# Results for point defects in crystals that contain selenium: substitution energy and distance to the site's neighbours

For 12 point defects in crystals that contain selenium, the substitution energy and distance to the site's neighbours were calculated with PET-OMat-S, using UPET, and are collected in the following table.

| crystal | crystal structure | defect | substitution energy (eV) | mean distance to neighbours (Å) |
|---|---|---|---|---|
| Sb4Te3Se3 | – | Bi-doped, sheet, cell of 20 atoms | 0.87 | 3.026 |
| Al2CdSe4 | I-4 | Bi-doped, cell of 35 atoms | 1.79 | 2.873 |
| Cd4Hg2Se5S | P3m1 | Bi-doped, cell of 36 atoms | 2.40 | 2.859 |
| MgHgSe2 | R3m | Te-doped, cell of 28 atoms | 0.57 | 2.806 |
| SnSe2 | – | Zr-doped, sheet, cell of 36 atoms | -2.56 | 2.731 |
| LiGaSe2 | Pna2_1 | Br-doped, cell of 32 atoms | 0.20 | 2.704 |
| Sn2Se3S | – | Al-doped, sheet, cell of 36 atoms | -0.74 | 2.613 |
| MgSe | zinc blende | Ti-doped, cell of 54 atoms | 1.55 | 2.565 |
| WSeS | – | Cl-doped, sheet, cell of 36 atoms | 0.71 | 2.512 |
| Cd2SeS | R3m | P-doped, cell of 28 atoms | 1.81 | 2.498 |
| Ga3InSe4 | – | Ge-doped, sheet, cell of 32 atoms | 0.71 | 2.473 |
| SiSeS | – | As-doped, sheet, cell of 36 atoms | 1.52 | 2.446 |

The substitution energy ranges from -2.56 eV for Zr-doped SnSe2 to 2.40 eV for Bi-doped Cd4Hg2Se5S. In this table, the distance to the site's neighbours does not follow the substitution energy in any clear way. The 3 crystals that contain cadmium have a mean substitution energy of 2.00 eV, and the others one of 0.31 eV.

The defect energies are for neutral defects, with atoms exchanged with the pure elements.